## Computed formation energy, density and volume per atom of selected crystals of space group R3m that contain tellurium

We calculated the formation energy, density and volume per atom of 11 crystals of space group R3m that contain tellurium with PBEsol, using VASP. The table shows the results. The column for mean atomic mass follows from the formula of each crystal and does not depend on the calculations.

| crystal | formation energy (eV/atom) | density (g/cm³) | volume per atom (Å³) | mean atomic mass (u) |
|---|---|---|---|---|
| AgBiTe2 | 0.040 | 6.587 | 36.1 | 143.0 |
| GeBi2Te2Se2 | -0.053 | 7.731 | 27.7 | 129.1 |
| InSbTe2S | -0.059 | 6.418 | 27.1 | 104.8 |
| GeSn3Te4 | -0.224 | 6.429 | 30.3 | 117.4 |
| MgHg2PbTe4 | -0.280 | 6.426 | 36.9 | 142.9 |
| Cd3HgTe4 | -0.317 | 6.340 | 34.3 | 131.0 |
| Mg2Hg6Te6SeS | -0.324 | 6.881 | 32.1 | 133.0 |
| MgZn3CdTe5 | -0.459 | 5.333 | 30.2 | 97.1 |
| Cd5TeSe2S2 | -0.522 | 5.419 | 27.9 | 91.2 |
| ZnCd3TeS3 | -0.554 | 5.114 | 25.4 | 78.3 |
| Y2Pt2SiTe | -1.094 | 9.020 | 22.2 | 120.6 |

MgHg2PbTe4 has the largest volume per atom in the table, 36.9 Å³, and Y2Pt2SiTe has the smallest, 22.2 Å³. Crystals with a larger volume per atom mostly have a higher mean atomic mass as well. An exception is Cd5TeSe2S2, whose volume per atom of 27.9 Å³ is larger than that of Y2Pt2SiTe (22.2 Å³), while its mean atomic mass, 91.2 u, is lower than that of Y2Pt2SiTe, 120.6 u. A similar volume per atom does not mean a similar mean atomic mass here: GeBi2Te2Se2 and Cd5TeSe2S2 have 27.7 Å³ and 27.9 Å³, but 129.1 u and 91.2 u.